## Crystals that contain lanthanum compared by density and mean nearest-neighbour distance

Calculations with PET-OMAD-S, run in UPET 0.3.1, supplied the density and mean nearest-neighbour distance of the 11 crystals that contain lanthanum collected in the table below. The mean atomic mass shown alongside follows from the formula alone and is not a calculated result.

| crystal | mean atomic mass (u) | density (g/cm³) | mean nearest-neighbour distance (Å) |
|---|---|---|---|
| LaAuGe (P6_3mc) | 136 | 9.809 | 2.78 |
| LaOs4Sb12 (Im-3) | 139 | 9.735 | 2.67 |
| LaCuSb2 (P4/nmm) | 111 | 7.702 | 2.91 |
| LaGa2Ni (Cmmm) | 84 | 7.309 | 2.60 |
| LaPb3S4 (Pm-3m) | 111 | 7.182 | 2.95 |
| Ba2LaTaO6 (C2/m) | 69 | 7.117 | 2.17 |
| LaMgAg2 (Heusler) | 95 | 6.745 | 3.12 |
| Ba2LaCu3O7 (Pmmm) | 55 | 6.744 | 2.09 |
| La4InSi4Sn (P4/m) | 90 | 6.189 | 2.77 |
| La2PbS4 (I-42d) | 88 | 6.172 | 2.91 |
| LaY3Al8 (P-4m2) | 52 | 4.248 | 2.91 |

At one end of the range stands LaAuGe, whose density of 9.809 g/cm³ is the highest here. At the other end is LaY3Al8, with 4.248 g/cm³. In most cases, the crystals with the higher density are also the ones with the higher mean atomic mass. LaGa2Ni and LaMgAg2 go against the tendency: LaGa2Ni has the higher density of the two (7.309 g/cm³ against 6.745 g/cm³), while its mean atomic mass is lower (84 u against 95 u). Why is LaMgAg2 less dense than LaGa2Ni when its atoms are heavier? Because they are packed less tightly, at 23.3 Å³ per atom against 19.1 Å³, and the extra space outweighs the extra mass. Also at odds with the trend are Ba2LaTaO6 and La4InSi4Sn. The density of Ba2LaTaO6 is higher (7.117 g/cm³ against 6.189 g/cm³ for La4InSi4Sn), and yet La4InSi4Sn shows a mean atomic mass of 90 u while that of Ba2LaTaO6 is 69 u, so it is Ba2LaTaO6 whose mean atomic mass is lower. At first sight it seems odd that La4InSi4Sn is the less dense of the two, since its atoms are heavier than those of Ba2LaTaO6. The explanation lies in space: each atom of La4InSi4Sn takes up 24.2 Å³ on average, against 16.1 Å³ for Ba2LaTaO6, and that more than offsets the extra mass. With a density of 7.182 g/cm³ for LaPb3S4 and 7.117 g/cm³ for Ba2LaTaO6, the two crystals are nearly matched, but their mean atomic mass is not, at 111 u and 69 u.